### Computed values for crystals of space group P-43m that contain tellurium: elastic constant C12 and lattice parameter a

The table summarizes PET-OMAD-S results from UPET 0.3.1 for the elastic constant C12 and lattice parameter a of 14 crystals of space group P-43m that contain tellurium. Note on the columns: the mean atomic mass is derived from the formula, not from the calculations.

| crystal | C12 (GPa) | a (Å) | mean atomic mass (u) |
|---|---|---|---|
| CaLi3GaTe4 | 23.20 | 6.403 | 71 |
| Na2Ca3Te4 | 14.43 | 7.149 | 75 |
| SrLi3GaTe4 | 23.16 | 6.520 | 77 |
| Li3NbTe4 | -0.98 | 6.486 | 78 |
| Zn4TeSe3 | 47.28 | 5.748 | 78 |
| Na3VTe4 | 2.89 | 7.501 | 79 |
| BaLi3GaTe4 | 20.45 | 6.643 | 82 |
| Li3GaPbTe4 | 25.44 | 6.513 | 90 |
| Zn4Te3Se | 41.15 | 5.967 | 90 |
| Na2Cd3Te4 | 23.21 | 6.712 | 99 |
| Cd4TeSe3 | 42.05 | 6.187 | 102 |
| Cu3SbTe4 | 41.48 | 5.774 | 103 |
| Cs4SnTe4 | 4.68 | 7.611 | 129 |
| Hg4TeSe3 | 42.42 | 6.233 | 146 |

Looking down the table, the crystals with a higher elastic constant C12 mostly show a smaller lattice parameter a. Not every crystal follows this pattern. Compare Na2Cd3Te4 and Li3NbTe4, whose elastic constant C12 values are 23.21 GPa and -0.98 GPa, respectively. Although the elastic constant C12 of Na2Cd3Te4 is higher, its lattice parameter a (6.712 Å) is larger than that of Li3NbTe4 (6.486 Å). The tendency fails for Li3GaPbTe4 and CaLi3GaTe4 too. Here Li3GaPbTe4 is the one with the higher elastic constant C12, 25.44 GPa as opposed to 23.20 GPa, while its lattice parameter a is larger than that of CaLi3GaTe4 (6.513 Å and 6.403 Å). The series Zn4TeSe3 47.28 GPa, Cd4TeSe3 42.05 GPa, Hg4TeSe3 42.42 GPa shows no steady trend in the elastic constant C12 as one element moves down its group. Taken as a group, the 4 crystals that contain selenium show a mean elastic constant C12 of 43.23 GPa. For the remaining crystals the mean is 17.80 GPa.